**Comparison of band gaps across crystals that contain arsenic**

For 10 crystals that contain arsenic, the band gaps were calculated with LDA, using GPAW, and the results are collected in the following table. All structures used here had been relaxed beforehand, with r2SCAN. No calculation is needed for the mean atomic mass, which is determined by the formula of each crystal.

| crystal | structure | band gap (eV) | mean atomic mass (u) |
|---|---|---|---|
| B2AsP | Cm | 0.969 | 32 |
| GaBAsN | Pmn2_1 | 0.328 | 42 |
| AlGaAsP | P3m1 | 1.078 | 51 |
| Al3SbAs2 | C222 | 0.800 | 59 |
| Si5SnAs8 | Pm | 0.000 | 61 |
| Al2InAs3 | I-4m2 | 0.842 | 66 |
| YAlAs2 | P3m1 | 0.744 | 66 |
| AlGa5SbAs5 | P2 | 0.258 | 73 |
| GaIn2SbAs2 | Imm2 | 0.000 | 95 |
| BaPd2As2 | P4/mmm | 0.000 | 100 |

Crystals with a higher mean atomic mass are generally found to have a smaller band gap, although the trend is not followed in every case. Exceptions do occur. For Al2InAs3, a mean atomic mass of 66 u is found together with a band gap of 0.842 eV, and for GaBAsN, a mean atomic mass of 42 u together with a band gap of 0.328 eV. Thus Al2InAs3 has the higher mean atomic mass, but its band gap is larger. The table may be divided into the 5 crystals that contain aluminium and the others. The mean band gap is 0.744 eV in the first group and 0.259 eV in the second. Band gaps calculated with LDA are usually smaller than measured ones. Calculations of this kind do not show whether all of these crystals can be made, and some of them exist only on paper.